The transverse speed of sound and lattice parameter a in this table rest on calculations with SevenNet-l3i5 in SevenNet and cover 9 crystals of space group Fm-3m that contain oxygen. The mean atomic mass listed here derives from the formula and needs no calculation.

```
crystal    mean atomic mass (u)  transverse speed of sound (km/s)   a (Å)
Sr2ZrTiO6                 41.03                              4.13  8.1364
La2AlFeO6                 45.66                              3.71  7.7338
Ba2TiMnO6                 47.35                              3.85  8.0146
K2TaSbO6                  47.69                              4.29  8.0364
K2TaBiO6                  56.41                              3.60  8.2567
Sc6In2O                   57.26                              2.68  8.9971
BaSrHf2O6                 67.79                              3.55  8.3449
HfTiPb2O6                 73.68                              2.53  8.1186
TaRuPb2O6                 79.24                              2.66  8.0850
```

The table shows a tendency for the mean atomic mass to be lower when the transverse speed of sound is higher. Compared with La2AlFeO6, K2TaSbO6 has a higher transverse speed of sound (4.29 km/s against 3.71 km/s) and still a mean atomic mass that is higher (47.69 u against 45.66 u).